This table gives calculated values of the surface energy, electron affinity, ionisation energy and band gap for 7 films that contain indium, obtained with r2SCAN in VASP.

\begin{tabular}{lrrrrrr}
\hline
crystal & crystal structure & film & surface energy (J/m²) & electron affinity (eV) & ionisation energy (eV) & band gap (eV) \\
\hline
In5Sb3P2(100) & Imm2 & 4.4 Å & 0.4 & 3.59 & 5.2 & 1.64 \\
In2CuAsSe2(100) & I-4m2 & 8.4 Å & 0.5 & 4.43 & 4.8 & 0.33 \\
GaInSb2(100) & Pmn2\_1 & 6.7 Å & 0.5 & 4.39 & 4.9 & 0.46 \\
AlInAs2(11-20) & P3m1 & 6.2 Å & 0.6 & 4.34 & 5.5 & 1.19 \\
YSc2In2N5(010) & Imm2 & 6.9 Å & 1.1 & 2.79 & 4.0 & 1.22 \\
Y2GaInN4(11-20) & R-3m & 6.7 Å & 1.6 & 2.67 & 3.6 & 0.97 \\
YScInN3(100) & C2/m & 9.8 Å & 2.4 & 2.18 & 3.3 & 1.09 \\
\hline
\end{tabular}

No crystal in the table exceeds the surface energy of YScInN3(100), which is 2.4 J/m², and none falls below that of In5Sb3P2(100), which is 0.4 J/m². As a rule, a higher surface energy goes with a smaller electron affinity, though not in every case.

In2CuAsSe2(100) and In5Sb3P2(100) run against this tendency. Although the surface energy of In2CuAsSe2(100) is higher, 0.5 J/m² as against 0.4 J/m², its electron affinity (4.43 eV) is larger than that of In5Sb3P2(100) (3.59 eV). Averaged over the 3 crystals that contain yttrium, the surface energy is 1.7 J/m², compared with 0.5 J/m² for the rest.